Calculated formation energies for crystals that contain thallium

For 14 crystals that contain thallium, I give the formation energies below. These are calculated values, obtained with r2SCAN as implemented in GPAW. Unlike the other columns, the mean atomic mass follows from the formula alone.

\begin{tabular}{lrrr}
\hline
crystal & structure & mean atomic mass (u) & formation energy (eV/atom) \\
\hline
Ga5Tl3C6 & Pm & 74 & 0.98 \\
InTlAsP & Pmm2 & 106 & -0.15 \\
TlCuTe2 & P-4m2 & 131 & -0.19 \\
In3Tl5Te4 & P3m1 & 156 & -0.31 \\
Tl4PbTe3 & I4/mcm & 176 & -0.39 \\
TlI & Cmcm & 166 & -0.87 \\
TlI & CsCl type & 166 & -0.85 \\
Tl2TeI6 & Fm-3m & 144 & -0.56 \\
Zr2TlC & P6\_3/mmc & 100 & -0.81 \\
TlHgCl3 & cubic perovskite & 102 & -0.92 \\
KTlPb2I6 & Amm2 & 142 & -1.11 \\
GaIn3Tl4C6 & Pm & 93 & 1.16 \\
TlPbI3 & Cmcm & 158 & -0.91 \\
Rb2ScTlCl6 & P4/mmm & 63 & -1.96 \\
\hline
\end{tabular}

I find no clear link between the mean atomic mass and the formation energy for these crystals. The crystals that contain carbon, 3 in number, average 0.44 eV/atom in formation energy, while the rest average -0.75 eV/atom. Of all entries, GaIn3Tl4C6 shows the highest formation energy, 1.16 eV/atom. At the other end is Rb2ScTlCl6, with -1.96 eV/atom.